The table lists 6 point defects in crystals that contain germanium with their maximum atomic spin moment and gap between filled and empty levels. I calculated all values with SCAN in GPAW. The crystal structures were relaxed beforehand with PBEsol.

```
crystal    crystal structure                                      defect  max. spin moment of an atom (μB)  gap between filled and empty levels (eV)
Zr2TiGeO8                 Cm                                     12.5% N                               0.3                                     0.869
Si3Ge3N8                 P-6                                     12.5% C                               0.3                                     0.769
Si2GeN4                   Pm                                     12.5% C                               0.2                                     0.732
MnGeO3                   R-3                  In-doped, cell of 40 atoms                               4.4                                     0.000
ZnCdGe2O6                 R3  Ge vacancy (site 2 of 2), cell of 39 atoms                               0.4                                     0.000
Si5GeN8                   Pm                                      20% Al                               0.1                                     0.000
```

Sorting by gap between filled and empty levels does not bring the maximum atomic spin moment into any recognisable order.